### Mean nearest-neighbour distance and minimum direct gap for a set of crystals of space group Pm

Each of the 11 crystals of space group Pm below was calculated with rev-vdW-DF2 in Quantum ESPRESSO 7.5, and the table gives the resulting mean nearest-neighbour distance and minimum direct gap.

| crystal | mean nearest-neighbour distance (Å) | minimum direct gap (eV) |
|---|---|---|
| W2SeS3 | 2.44 | 1.542 |
| WMoSe2S2 | 2.46 | 1.415 |
| ZrSeS2 | 2.41 | 0.852 |
| Ge3PbSe3S | 2.56 | 0.851 |
| Sn2Pb2Se3S | 2.84 | 0.837 |
| GeSn3Se4 | 2.72 | 0.806 |
| MoTeSe | 2.61 | 0.798 |
| Sc3SbTe4Se2 | 2.80 | 0.560 |
| Ge8Te2Se3S3 | 2.54 | 0.385 |
| Pb8Se5S3 | 3.01 | 0.331 |
| SnPb3Te2Se2 | 3.04 | 0.267 |

In most cases a crystal whose minimum direct gap is larger than another's has a mean nearest-neighbour distance that is smaller. Sn2Pb2Se3S and Ge8Te2Se3S3 go the other way. Although the minimum direct gap of Sn2Pb2Se3S is larger (0.837 eV versus 0.385 eV), its mean nearest-neighbour distance of 2.84 Å is larger than the 2.54 Å found for Ge8Te2Se3S3. The 4 crystals that contain tellurium have a mean minimum direct gap of 0.503 eV, the others one of 0.948 eV. The largest minimum direct gap in the set belongs to W2SeS3 at 1.542 eV, the smallest to SnPb3Te2Se2 at 0.267 eV.

Calculations of this kind do not show whether all of these crystals can be made. Some of them exist only on paper.